Calculated elastic constant C13 and shear modulus of crystals of three elements

The following table gives calculated values for 12 crystals of three elements. The elastic constant C13 and shear modulus were computed with PET-OMat-S, and all runs were performed with UPET.

```
crystal,structure,C13 (GPa),shear modulus (GPa)
AlBiO3,R3c,40.5,68
AlCoNi2,R-3m,94.1,74
TaNbAl10,P312,64.8,77
LiAu2H6,P321,29.2,26
BaCaSi4,P-3m1,29.6,34
CdBi2O6,P-31m,52.7,34
LaRu3Sn2,P6/mmm,102.2,55
AgAuSn2,P-3m1,44.8,14
ZrHfZn6,I4mm,80.0,44
TaMnAl10,P312,69.0,72
Al6InSb7,R3m,24.1,26
Al10WMo,P312,81.5,101
```

Among all entries, the elastic constant C13 is highest for LaRu3Sn2, with 102.2 GPa, and lowest for Al6InSb7, with 24.1 GPa. The table shows a tendency for elastic constant C13 and shear modulus to increase together, though not without exceptions. One departure from the trend concerns LaRu3Sn2 and TaNbAl10. With an elastic constant C13 of 102.2 GPa, LaRu3Sn2 lies above TaNbAl10 at 64.8 GPa, but its shear modulus, 55 GPa, is lower than that of TaNbAl10, 77 GPa. For ZrHfZn6 and Al10WMo, the elastic constants C13 agree closely, at 80.0 GPa and 81.5 GPa, whereas the shear moduli, 44 GPa and 101 GPa, are clearly distinct.